## Data for films that contain selenium: electron affinity and surface energy

The table lists the electron affinity and surface energy of 17 films that contain selenium, calculated with PBE in the unnamed code.

\begin{tabular}{lrrrr}
\hline
crystal & crystal structure & film & electron affinity (eV) & surface energy (J/m²) \\
\hline
Sc2SeC(11-20) & R3m & 11.4 Å & 2.421 & 0.1 \\
NaLaSeO(11-20) & R3m & 6.0 Å & 2.506 & 0.6 \\
AlAgSe2(110) & I-42d & 4.3 Å & 3.550 & 0.3 \\
CdSnTeSe(11-20) & R3m & 6.5 Å & 3.552 & 0.1 \\
SnPbSeS(11-20) & R3m & 12.8 Å & 3.588 & 0.2 \\
MgCdSe2(11-20) & R3m & 4.3 Å & 3.661 & 0.3 \\
Pb6Te2SeS3(100) & C2/m & 13.2 Å & 3.725 & 0.2 \\
SnPbSe2(11-20) & R-3m & 13.0 Å & 3.824 & 0.2 \\
MgSe(110) & rock salt & 11.7 Å & 3.834 & 0.7 \\
GeSn2Te2Se(11-20) & P3m1 & 8.7 Å & 3.994 & 0.2 \\
Zn2Cd2Te3Se(11-20) & R3m & 11.1 Å & 4.044 & 0.2 \\
Cd5Te4Se(11-20) & R3m & 9.2 Å & 4.051 & 0.2 \\
GeSnTeSe(11-20) & R3m & 19.1 Å & 4.120 & 0.3 \\
Cd2HgTe2Se(010) & Imm2 & 9.2 Å & 4.290 & 0.2 \\
LiInSe2(010) & Pna2\_1 & 17.1 Å & 4.296 & 0.3 \\
ZnCdSe2(11-20) & R3m & 16.8 Å & 4.481 & 0.2 \\
HgCdSe2(100) & Pmn2\_1 & 11.0 Å & 4.676 & 0.2 \\
\hline
\end{tabular}

HgCdSe2(100) has the largest electron affinity in the table, 4.676 eV. The smallest is that of Sc2SeC(11-20), 2.421 eV. No clear relation between surface energy and electron affinity appears in this table.